Data brief: band gap and electronic permittivity of crystals that contain oxygen

For each of 8 crystals that contain oxygen, the table gives the band gap and electronic permittivity as calculated with PBEsol in VASP. PBEsol tends to give band gaps below the measured values.

```
crystal	band gap (eV)	electronic relative permittivity
ZrTiSi2O8 (Pm)	4.20	2.667
BaSrHf2O6 (I-42m)	3.87	4.593
Ti2SiO6 (C2)	3.63	3.208
WPbO4 (I4_1/a)	3.07	5.117
LaLuMgO4 (I4mm)	2.81	4.615
Y2ScCu2AgO6 (C2)	2.50	5.384
ZrSO (P2_13)	2.36	7.889
VAlO4 (I4_1/a)	1.84	5.686
```

As a tendency, a larger band gap goes with a lower electronic permittivity. For BaSrHf2O6 and Ti2SiO6 the order is different: BaSrHf2O6 has the larger band gap (3.87 eV versus 3.63 eV), while its electronic permittivity (4.593) is higher than that of Ti2SiO6 (3.208). The band gap of ZrTiSi2O8 is the largest in the table, at 4.20 eV, and that of VAlO4 the smallest, at 1.84 eV.